The table summarizes the density, Poisson's ratio and Debye temperature computed for 15 crystals that contain platinum, using the EAM method as implemented in LAMMPS.

\begin{tabular}{lrrrr}
\hline
crystal & structure & density (g/cm³) & Poisson's ratio & elastic Debye temperature (K) \\
\hline
Fe6CoPt & Amm2 & 10.64 & 0.322 & 418.0 \\
FeCoNi8PdPt & Pm & 10.65 & 0.339 & 365.3 \\
CuPtMo6 & Pm-3 & 11.01 & 0.306 & 400.4 \\
CoCu5AgPt & Pmm2 & 11.22 & 0.355 & 265.9 \\
Fe2Ni2Pd3Pt & Amm2 & 11.80 & 0.356 & 299.1 \\
NiCu7Ag2Pt2 & Pmm2 & 11.90 & 0.361 & 252.4 \\
CoNi2PdPt & Pc & 12.64 & 0.363 & 307.9 \\
Cu2AgPt & Pmm2 & 13.12 & 0.371 & 227.1 \\
Ni3Pt & Cu3Au type & 13.46 & 0.350 & 339.0 \\
FeNi4Pt3 & I4/mmm & 15.17 & 0.377 & 277.0 \\
CoPt & P4/mmm & 16.37 & 0.371 & 289.1 \\
Fe2Co5NiPt8 & I-42m & 16.38 & 0.370 & 281.1 \\
FeCoNi2Pt4 & Pmmm & 16.51 & 0.378 & 269.6 \\
AlPt3 & Cu3Au type & 16.93 & 0.385 & 258.4 \\
ZrPt8 & I4/mmm & 19.07 & 0.430 & 169.2 \\
\hline
\end{tabular}

Among the crystals listed, ZrPt8 exhibits the highest density, at 19.07 g/cm³, while Fe6CoPt exhibits the lowest, at 10.64 g/cm³. A higher Poisson's ratio is generally accompanied by a higher density, although the trend is not strict. An exception is provided by NiCu7Ag2Pt2 and Ni3Pt: NiCu7Ag2Pt2 has the higher Poisson's ratio (0.361 against 0.350), yet its density is lower (11.90 g/cm³ against 13.46 g/cm³).

No conclusion on whether each of these crystals can be made is drawn from these calculations. Some of them exist only as models.